## Mean nearest-neighbour distance and density for a set of crystals of space group P6/mmm

Listed below are the mean nearest-neighbour distance and density of 11 crystals of space group P6/mmm, as calculated in Quantum ESPRESSO with PBEsol. The mean atomic mass requires no calculation. It is obtained from the formula of each crystal.

| crystal | mean nearest-neighbour distance (Å) | density (g/cm³) | mean atomic mass (u) |
|---|---|---|---|
| LiZnC12 | 1.647 | 2.2 | 15.5 |
| Sc2O3 | 2.106 | 3.2 | 27.6 |
| TiTaB4 | 1.973 | 8.7 | 45.3 |
| Y3Ni13B2 | 2.301 | 7.9 | 58.4 |
| BaSrGa10 | 2.806 | 6.1 | 76.8 |
| WSi2 | 2.512 | 9.7 | 80.0 |
| Nb | 2.648 | 8.7 | 92.9 |
| LaIr3SiGe | 2.577 | 13.3 | 136.0 |
| TlSb2 | 3.172 | 9.0 | 149.3 |
| IrSn | 2.716 | 13.2 | 155.5 |
| PtSn | 2.778 | 12.7 | 156.9 |

The largest mean nearest-neighbour distance in the table belongs to TlSb2, at 3.172 Å, while the smallest is that of LiZnC12, at 1.647 Å. A tendency can be observed for the mean nearest-neighbour distance to be larger in crystals whose mean atomic mass is higher, though not without exceptions. The tendency does not hold for LaIr3SiGe and BaSrGa10. The mean atomic mass is 136.0 u for LaIr3SiGe and 76.8 u for BaSrGa10, but the mean nearest-neighbour distance of LaIr3SiGe, 2.577 Å, is smaller than the 2.806 Å of BaSrGa10. Another case of this kind concerns PtSn and TlSb2. Of the two, PtSn has the higher mean atomic mass, 156.9 u as opposed to 149.3 u, whereas its mean nearest-neighbour distance is smaller: 2.778 Å against 3.172 Å for TlSb2.